The table lists gap between filled and empty levels and maximum atomic spin moment for 10 point defects in crystals that contain selenium, calculated with HSE06 in the unnamed plane-wave code.

\begin{tabular}{lrrrr}
\hline
crystal & crystal structure & defect & gap between filled and empty levels (eV) & max. spin moment of an atom (μB) \\
\hline
GaCuSe2 & I-42d & V-doped, cell of 40 atoms & 0.16 & 2.958 \\
PbSe & rock salt & V-doped, cell of 32 atoms & 0.62 & 2.767 \\
Ga2TeSe2 & I4\_1md & Zn-doped, cell of 40 atoms & 0.34 & 0.441 \\
BaAl2Se2S2 & Cccm & P-doped, cell of 28 atoms & 1.33 & 0.433 \\
Ga2Se2S & Imm2 & Ga vacancy, cell of 44 atoms & 0.84 & 0.413 \\
MgSe & zinc blende & middle pair of Mn dopants, cell of 54 atoms & 3.31 & 4.563 \\
Zn3Al2Se6 & R3 & 16.7\% In & 0.19 & 0.238 \\
ZnSe & wurtzite & Pt-doped, cell of 36 atoms & 1.04 & 0.951 \\
BeAg2SnSe4 & I-4 & Cl-doped, cell of 32 atoms & 0.69 & 0.209 \\
Mg2CdSe3 & Cc & 5.56\% As & 0.97 & 0.436 \\
\hline
\end{tabular}

No clear connection between gap between filled and empty levels and maximum atomic spin moment is apparent here.